Calculations with r2SCAN, carried out in VASP, provide the mean nearest-neighbour distance, band gap and formation energy of the 8 crystals of space group Pc listed below.

```
crystal       mean nearest-neighbour distance (Å)  band gap (eV)  formation energy (eV/atom)
SiGeO4                                       1.66           5.05                       -2.40
Sc3InO6                                      2.08           4.41                       -3.32
HfSnS4                                       2.54           0.70                       -0.97
HfTiS4                                       2.46           0.59                       -1.53
Ga2Cu2Te3S                                   2.44           0.37                       -0.40
ZrWSe4                                       2.56           0.00                       -0.68
ZrWTe4                                       2.76           0.00                       -0.22
TaNbW2Si6Ge2                                 2.64           0.00                       -0.27
```

The formation energy ranges from -3.32 eV/atom for Sc3InO6 to -0.22 eV/atom for ZrWTe4. In general, crystals with a larger band gap have a lower formation energy, although the relation is not strict. The tendency is not followed by SiGeO4 and Sc3InO6. Here SiGeO4 has the larger band gap, 5.05 eV compared with 4.41 eV, while its formation energy of -2.40 eV/atom is higher than the value of -3.32 eV/atom for Sc3InO6. Separating the 3 crystals that contain tungsten from the rest gives mean formation energies of -0.39 eV/atom and -1.72 eV/atom, respectively.